### Calculated effective electron mass, minimum optical phonon frequency, formation energy and minimum direct gap for crystals of space group P3m1

This page lists the effective electron mass, minimum optical phonon frequency, formation energy and minimum direct gap of 6 crystals of space group P3m1. I calculated all values with LDA in VASP 6.6.1.

| crystal | electron mass (mₑ) | min. optical phonon at Γ (cm⁻¹) | formation energy (eV/atom) | minimum direct gap (eV) |
|---|---|---|---|---|
| CdPbTe2 | 0.288 | 15 | −0.190 | 1.3 |
| Al6As5P | 0.313 | 46 | −0.485 | 2.0 |
| CdPbSe2 | 0.321 | 11 | −0.362 | 1.5 |
| LaYO3 | 0.964 | 124 | −3.858 | 4.3 |
| MgZn2CdO4 | 0.170 | 47 | −1.882 | 0.6 |
| Mg3ZnO4 | 0.310 | 93 | −2.659 | 2.2 |

Crystals with a higher minimum optical phonon frequency mostly have a lower formation energy, though not in every case. CdPbTe2 does not fit the trend. Compared with CdPbSe2, its minimum optical phonon frequency is higher (15 cm⁻¹ against 11 cm⁻¹), while its formation energy is higher (−0.190 eV/atom against −0.362 eV/atom).